## Calculated band gap and ionisation energy of films that contain arsenic

Calculations with r2SCAN+D3(BJ) in GPAW 26.7.0 gave the band gap and ionisation energy shown here. The set covers 12 films that contain arsenic. The input structures had been relaxed with PBEsol first.

| crystal | crystal structure | film | band gap (eV) | ionisation energy (eV) |
|---|---|---|---|---|
| Al2Ga2In2Sb3As3(100) | – | 8 Å, Sb at the surface | 0.6 | 4.534 |
| InAs(110) | zinc blende | 6.5 Å | 0.6 | 5.112 |
| BaZn2As2(101) | I4/mmm | 11.7 Å | 0.7 | 4.616 |
| LiAsSe2(010) | Cc | 13.5 Å | 0.8 | 5.359 |
| AlGa2As3(11-20) | P3m1 | 10.1 Å | 1.0 | 5.343 |
| Al3AsP2(11-20) | P3m1 | 9.8 Å | 1.2 | 5.834 |
| Ga3As2P(100) | I-4m2 | 7.9 Å | 1.3 | 5.322 |
| GaInAsN(11-20) | P3m1 | 3.6 Å | 1.7 | 5.376 |
| In2AsP(11-20) | P3m1 | 8.4 Å | 1.7 | 5.472 |
| AlGa4As5(100) | Imm2 | 4.0 Å | 2.0 | 5.570 |
| Al2GaAs3(100) | I-4m2 | 4.0 Å | 2.1 | 5.769 |
| Al2GaAs2P(11-20) | P3m1 | 4.0 Å | 2.2 | 5.866 |

A larger band gap usually goes with a higher ionisation energy in this table. GaInAsN(11-20) goes against this. Its band gap is larger than that of Al3AsP2(11-20) (1.7 eV against 1.2 eV). Yet its ionisation energy is lower (5.376 eV against 5.834 eV). Likewise, Ga3As2P(100) does not follow the tendency when set against LiAsSe2(010). Its band gap is 1.3 eV, while LiAsSe2(010) has 0.8 eV. So Ga3As2P(100) has the larger band gap. Its ionisation energy of 5.322 eV is still lower than the 5.359 eV of LiAsSe2(010).